## Density of states near the Fermi level, defect formation energy and outward shift of the neighbours for point defects in crystals that contain thorium

The following table gives density of states near the Fermi level, defect formation energy and outward shift of the neighbours for 17 point defects in crystals that contain thorium. These are calculated values, obtained with the unnamed plane-wave code at the r2SCAN level.

\begin{tabular}{lrrrrr}
\hline
crystal & crystal structure & defect & DOS within 0.4 eV of the Fermi level (states/eV per atom) & defect formation energy (eV) & mean outward shift of neighbours (Å) \\
\hline
ThAl4C4 & I4/m & Al vacancy, cell of 26 atoms & 0.38 & 6.25 & 0.1 \\
ThRu2Ge2 & I4/mmm & Ru-on-Th antisite, cell of 25 atoms & 0.47 & 5.11 & 0.0 \\
ThSi & P6\_3/mmc & Th vacancy, cell of 31 atoms & 0.76 & 5.00 & 0.1 \\
ThRu2B2 & Fddd & Th vacancy, cell of 29 atoms & 0.34 & 4.25 & 0.0 \\
ThSbTe & P4/nmm & Te-on-Th antisite, cell of 24 atoms & 0.40 & 3.84 & 0.1 \\
ThGaSi & I-4m2 & Th vacancy (next to 4 Ga and 8 Si), cell of 29 atoms & 0.56 & 3.36 & -0.1 \\
ThRu2 & I4\_1/amd & Ru-on-Th antisite, +1\% biaxial strain in the (001) plane, cell of 24 atoms & 1.12 & 2.82 & -0.1 \\
ThPt2 & cubic Laves & Pt vacancy, cell of 23 atoms & 0.75 & 2.67 & -0.1 \\
Th3Au4 & R-3 & Au vacancy (site 3 of 3), cell of 27 atoms & 0.92 & 2.06 & 0.0 \\
Th3Y & Cu3Au type & Th vacancy, cell of 31 atoms & 1.50 & 1.96 & 0.0 \\
Th2Cu & I4/mcm & Cu-on-Th antisite, cell of 24 atoms & 1.08 & 1.90 & -0.1 \\
ThPd3 & P6\_3/mmc & Pd vacancy (site 1 of 2), cell of 31 atoms & 0.25 & 1.88 & 0.0 \\
ThAl3 & P6\_3/mmc & Th-on-Al antisite, cell of 24 atoms & 0.52 & 1.64 & 0.1 \\
Th2SbN2 & I4/mmm & Sb vacancy, −2\% biaxial strain in the (001) plane, cell of 24 atoms & 0.22 & 1.25 & 0.0 \\
Th2Ga & I4/mcm & Ga vacancy, cell of 23 atoms & 0.99 & 0.69 & 0.0 \\
ThAl8Fe4 & I4/mmm & Fe-on-Al antisite (14-fold site), cell of 26 atoms & 0.51 & 0.56 & 0.0 \\
ThCu2H2 & P6/mmm & H vacancy, cell of 29 atoms & 0.46 & 0.42 & 0.1 \\
\hline
\end{tabular}

For defect formation energy, the extremes are the Al vacancy in ThAl4C4 at 6.25 eV and the H vacancy in ThCu2H2 at 0.42 eV, the former being the highest and the latter the lowest in the table. Comparing density of states near the Fermi level with defect formation energy across the table shows no obvious pattern. Splitting the table, the 3 crystals that contain ruthenium give a mean defect formation energy of 4.06 eV and the others 2.39 eV.

Defect energies are given for neutral defects, with atoms exchanged with the pure elements.